## Calculated mean nearest-neighbour distance, density and maximum zone-centre phonon frequency without LO shift of crystals of two elements

Below are calculated values for 15 crystals of two elements. The table gives the mean nearest-neighbour distance, density and maximum zone-centre phonon frequency without LO shift, computed with LDA in VASP.

| crystal | structure | mean nearest-neighbour distance (Å) | density (g/cm³) | max. phonon at Γ, no LO shift (cm⁻¹) |
|---|---|---|---|---|
| TiO2 | P3_221 | 1.796 | 2.3 | 998 |
| Rb2S | antifluorite | 3.262 | 3.2 | 161 |
| P3N5 | Imm2 | 1.659 | 3.7 | 1175 |
| AlAs | wurtzite | 2.442 | 3.8 | 363 |
| CaTe | rock salt | 3.111 | 4.6 | 171 |
| SiGe3 | Cmcm | 2.393 | 4.7 | 397 |
| TiO2 | fluorite | 2.053 | 5.0 | 594 |
| AlSb | rock salt | 2.836 | 5.4 | 180 |
| ZrO2 | P4_2/nmc | 2.075 | 6.3 | 662 |
| CuO | P4_2/mmc | 1.909 | 6.4 | 563 |
| TlSe | I4/mcm | 2.846 | 8.9 | 196 |
| ZnNi | CsCl type | 2.436 | 9.3 | 260 |
| AgMo | WC type | 2.720 | 10.9 | 209 |
| WMo3 | Fm-3m | 2.702 | 12.9 | 228 |
| IrSi | CsCl type | 2.574 | 13.9 | 191 |

In general, a higher maximum zone-centre phonon frequency without LO shift goes with a smaller mean nearest-neighbour distance. ZrO2 and CuO break the tendency. With 662 cm⁻¹, ZrO2 has a higher maximum zone-centre phonon frequency without LO shift than CuO, which has 563 cm⁻¹. Yet the mean nearest-neighbour distance of ZrO2, 2.075 Å, is larger than that of CuO, 1.909 Å. AgMo and IrSi also break the trend. AgMo has the higher maximum zone-centre phonon frequency without LO shift (209 cm⁻¹ against 191 cm⁻¹), but its mean nearest-neighbour distance is larger (2.720 Å against 2.574 Å). The mean nearest-neighbour distance ranges from 1.659 Å for P3N5 to 3.262 Å for Rb2S.